We report here the band gaps of 9 crystals of three elements, as calculated at the LDA level in VASP. All calculations were carried out on structures relaxed beforehand with PBEsol. The mean atomic mass given in the table is derived from the composition alone and is not a result of the calculations.

| crystal | structure | mean atomic mass (u) | band gap (eV) |
|---|---|---|---|
| SiGe3C2 | P6_3/mmc | 45.00 | 0.000 |
| Zr2TiN3 | P2_1/m | 45.39 | 0.000 |
| LaCeMg2 | Heusler | 81.91 | 0.000 |
| Si2Ge3Sn | P3m1 | 65.46 | 0.000 |
| Rb4CrS4 | P-43m | 58.01 | 0.348 |
| GeSnO4 | I4_1md | 42.56 | 1.065 |
| Rb2PbO2 | P2_12_12_1 | 82.03 | 2.327 |
| ZrTiO4 | Pnc2 | 33.85 | 3.077 |
| ZrHf3O8 | P-4m2 | 62.89 | 4.252 |

For the crystals in the table, the band gap and the mean atomic mass appear to be unrelated. Of the crystals in the table, 4 contain oxygen. Their mean band gap is 2.680 eV, whereas the remaining crystals average 0.070 eV.